### Calculated density, band gap and volume per atom for crystals of space group R-3

The table lists density, band gap and volume per atom for 17 crystals of space group R-3, calculated with LDA in SIESTA. The mean atomic mass is not a calculated result but follows from the formula.

| crystal | density (g/cm³) | band gap (eV) | volume per atom (Å³) | mean atomic mass (u) |
|---|---|---|---|---|
| Li8PbO6 | 4.4 | 2.455 | 9.1 | 24 |
| Li8PtO6 | 4.7 | 2.221 | 8.1 | 23 |
| MgZrO3 | 4.8 | 4.516 | 11.3 | 33 |
| CsAlC2O6 | 3.7 | 4.512 | 12.4 | 28 |
| LiNbO3 | 4.6 | 3.835 | 10.6 | 30 |
| Li8TiO6 | 2.8 | 3.485 | 8.0 | 13 |
| Cu2IrReN6 | 9.9 | 0.000 | 9.9 | 59 |
| Ni5AuSn6 | 9.6 | 0.000 | 17.3 | 100 |
| KTaO3 | 6.2 | 4.563 | 14.4 | 54 |
| MgTiSe3 | 4.8 | 0.252 | 21.4 | 62 |
| TiZnCl6 | 3.4 | 1.590 | 20.1 | 41 |
| Si | 2.6 | 0.000 | 17.7 | 28 |
| HfSnO3 | 7.2 | 2.046 | 16.0 | 69 |
| MnSnO3 | 6.3 | 0.000 | 11.7 | 44 |
| ZnSnO3 | 6.9 | 1.425 | 11.2 | 46 |
| MgSiSe3 | 4.6 | 0.758 | 21.0 | 58 |
| KSbO3 | 4.6 | 2.649 | 15.0 | 42 |

Where the mean atomic mass is higher, the density is mostly higher as well. An exception: the mean atomic mass of TiZnCl6 is higher than that of Li8PtO6 (41 u against 23 u), whereas its density is lower (3.4 g/cm³ against 4.7 g/cm³). The lower density of TiZnCl6 despite its heavier atoms follows from its volume per atom, 20.1 Å³ compared with 8.1 Å³ for Li8PtO6.